Electron affinity and minimum direct gap for a set of films with (10-10) faces

Set out below are the electron affinity and minimum direct gap of 16 films with (10-10) faces. Every value was calculated with GPAW, using PBE. Structural relaxation had been carried out in advance with PBEsol.

```
crystal           crystal structure                     film  electron affinity (eV)  minimum direct gap (eV)
BN(10-10)                  wurtzite                   11.0 Å                    2.59                      4.6
CdSe(10-10)                       –  11 Å, Se at the surface                    4.44                      1.2
Zn2TeSe(10-10)                    –   7 Å, Se at the surface                    3.76                      2.0
Cd4Se3S(10-10)                    –   15 Å, S at the surface                    4.64                      1.1
Cd4TeSe3(10-10)                   –  15 Å, Te at the surface                    4.42                      0.7
GaSb(10-10)                       –   8 Å, Sb at the surface                    4.00                      0.7
ZnSe(10-10)                wurtzite                   10.4 Å                    3.84                      1.8
Ga3Sb2P(10-10)                    –   11 Å, P at the surface                    4.49                      0.4
InSb(10-10)                wurtzite                    8.0 Å                    3.67                      0.8
GaP(10-10)                 wurtzite                   13.3 Å                    3.87                      1.5
ScGa2InO6(10-10)              P-3m1                    8.6 Å                    4.54                      1.9
Ga3As2N(10-10)                    –   10 Å, N at the surface                    4.69                      0.2
Zn3Te2S(10-10)                    –   11 Å, S at the surface                    3.95                      1.4
Ga3Sb2As(10-10)                   –  11 Å, As at the surface                    4.16                      0.6
LiAuF6(10-10)                   R-3                    5.8 Å                    7.23                      0.5
InN(10-10)                 wurtzite                   12.3 Å                    4.87                      0.2
```

Taken as a whole, the table shows the minimum direct gap decreasing as the electron affinity increases, albeit not in every case. The tendency does not hold for ScGa2InO6(10-10) and InSb(10-10). Although the electron affinity of ScGa2InO6(10-10) is larger (4.54 eV as against 3.67 eV), its minimum direct gap of 1.9 eV is larger than the 0.8 eV of InSb(10-10).